**A table of ionisation energy, electron affinity and band gap for films that contain silicon**

The table below collects the ionisation energy, electron affinity and band gap for 12 films that contain silicon, computed with PBE in CP2K 2026.2. These calculations start from structures relaxed earlier with another method, namely r2SCAN.

```
crystal          crystal structure              film  ionisation energy (eV)  electron affinity (eV)  band gap (eV)
SiGe(10-10)                 P6_3mc  13.6 Å, H-capped                     4.3                   3.674          0.661
SiGeO4(110)                 I4_1md             4.3 Å                     8.9                   5.684          3.212
Si3Ge2Sn(11-20)               P3m1   4.0 Å, H-capped                     5.0                   2.944          2.064
HfSiO4(100)                P-42_1m             6.7 Å                     7.8                   4.140          3.615
NbSi2BiO8(100)               I-4m2            10.2 Å                     6.6                   4.874          1.744
Si2Ge3Sn(100)                I-4m2   6.1 Å, H-capped                     4.5                   3.409          1.096
Si2GeSn(11-20)                P3m1   4.1 Å, H-capped                     5.3                   2.452          2.827
Si5Ge(100)                    Imm2   7.8 Å, H-capped                     4.7                   3.366          1.336
TiSiO4(100)                   C2/m             8.9 Å                     5.8                   4.426          1.386
SiO2(110)                   C222_1             8.8 Å                     7.0                   4.323          2.711
SiSn(10-10)               wurtzite   3.7 Å, H-capped                     5.0                   3.408          1.543
Si3Ge(110)                    Cmcm  12.7 Å, H-capped                     4.7                   3.622          1.041
```

Broadly, crystals with a higher ionisation energy also have a larger band gap, though not every pair follows this. Not every pair fits. With 5.8 eV, TiSiO4(100) has a higher ionisation energy than Si3Ge2Sn(11-20) (5.0 eV), and still its band gap of 1.386 eV is smaller than that of Si3Ge2Sn(11-20), 2.064 eV.

If you put NbSi2BiO8(100) next to Si2GeSn(11-20), you see the tendency fail again. The ionisation energy of NbSi2BiO8(100) is higher (6.6 eV against 5.3 eV), but its band gap (1.744 eV) is smaller than that of Si2GeSn(11-20) (2.827 eV). Of all the crystals here, HfSiO4(100) gives the largest band gap, 3.615 eV, and SiGe(10-10) the smallest band gap, 0.661 eV. The 5 crystals that contain oxygen have a mean band gap of 2.534 eV, and the rest a mean of 1.510 eV.